### Overview of the calculated volume per atom, Young's modulus and elastic constant C44 of crystals of space group P2_13

Listed below are the volume per atom, Young's modulus and elastic constant C44 of 14 crystals of space group P2_13, as calculated with PET-OMat-S using UPET.

| crystal | volume per atom (Å³) | Young's modulus (GPa) | C44 (GPa) |
|---|---|---|---|
| FeSi | 10.988 | 342 | 150.52 |
| OsSi | 13.778 | 182 | 139.55 |
| MnSi | 11.556 | 299 | 130.37 |
| RuSi | 13.262 | 226 | 123.32 |
| CoSi | 10.859 | 296 | 122.00 |
| RhSi | 13.121 | 220 | 94.48 |
| IrSi | 13.625 | 222 | 86.50 |
| CoGe | 12.491 | 184 | 83.99 |
| AlPt | 14.826 | 195 | 71.06 |
| BeAu | 13.001 | 157 | 57.43 |
| NiSi | 11.428 | 111 | 49.20 |
| PdSi | 14.515 | 44 | 21.69 |
| AuSnSb | 25.690 | 44 | 14.45 |
| BaPtBi | 33.200 | 28 | 10.34 |

Of the crystals listed, FeSi has the highest Young's modulus (342 GPa) and BaPtBi the lowest Young's modulus (28 GPa). The Young's moduli and elastic constants C44 in the table are broadly correlated: crystals with a higher Young's modulus mostly show a higher elastic constant C44.

One deviation from the trend is found when IrSi is compared with OsSi: with a higher Young's modulus (222 GPa against 182 GPa), IrSi nevertheless has an elastic constant C44 that is lower (86.50 GPa against 139.55 GPa). A mean Young's modulus of 216 GPa is obtained for the 9 crystals that contain silicon, compared with 122 GPa for the rest.